# Point defects in crystals that contain antimony: outward shift of the neighbours, maximum shift of a host atom and defect formation energy

For 10 point defects in crystals that contain antimony, the outward shift of the neighbours, maximum shift of a host atom and defect formation energy given below were calculated at the PBE level using GPAW 26.7.0.

| crystal | crystal structure | defect | mean outward shift of neighbours (Å) | max. shift of a host atom (Å) | defect formation energy (eV) |
|---|---|---|---|---|---|
| Bi3SbTe6 | – | Te vacancy (site 5 of 6), sheet, cell of 19 atoms | -0.07 | 0.2 | 1.3 |
| Ga2SbAs | P3m1 | As vacancy, cell of 35 atoms | -0.66 | 2.5 | 2.3 |
| Ga2InSb3 | P3m1 | Sb vacancy (next to 3 Ga and 1 In), cell of 23 atoms | -0.25 | 1.2 | 2.2 |
| Ga4SbAs3 | R3m | As vacancy (site 2 of 3), cell of 31 atoms | -0.16 | 0.6 | 2.7 |
| GeSb2Te2Se2 | – | Te-on-Se antisite (3-fold site), sheet, cell of 28 atoms | 0.07 | 0.1 | 0.1 |
| Al3Ga3SbAs5 | P3m1 | As vacancy (site 1 of 5), cell of 35 atoms | -0.51 | 1.4 | 2.8 |
| SnSb2Te4 | – | Sb-on-Sn antisite, sheet, cell of 28 atoms | -0.03 | 0.0 | 0.9 |
| Al2In4Sb3As3 | Cm | Sb vacancy (next to 4 In), cell of 23 atoms | -0.18 | 0.7 | 1.6 |
| Li3Sb | Fm-3m | Sb vacancy, cell of 31 atoms | -0.07 | 0.2 | 0.9 |
| In6Sb2As3P | P3m1 | P-on-As antisite (site 3 of 3), cell of 36 atoms | -0.07 | 0.1 | 0.1 |

Averaged over the 4 crystals that contain gallium, the defect formation energy is 2.5 eV. For the remaining crystals the mean is 0.8 eV. As a rule, though not without exception, the crystals with a higher defect formation energy also show a larger maximum shift of a host atom. The tendency does not hold for the As vacancy in Ga4SbAs3 and the Sb vacancy in Ga2InSb3. Although the As vacancy in Ga4SbAs3 has a higher defect formation energy (2.7 eV, against 2.2 eV for the Sb vacancy in Ga2InSb3), its maximum shift of a host atom of 0.6 Å is smaller than the 1.2 Å of the Sb vacancy in Ga2InSb3.

Each defect is taken to be neutral, and the reference for exchanged atoms is the pure elements.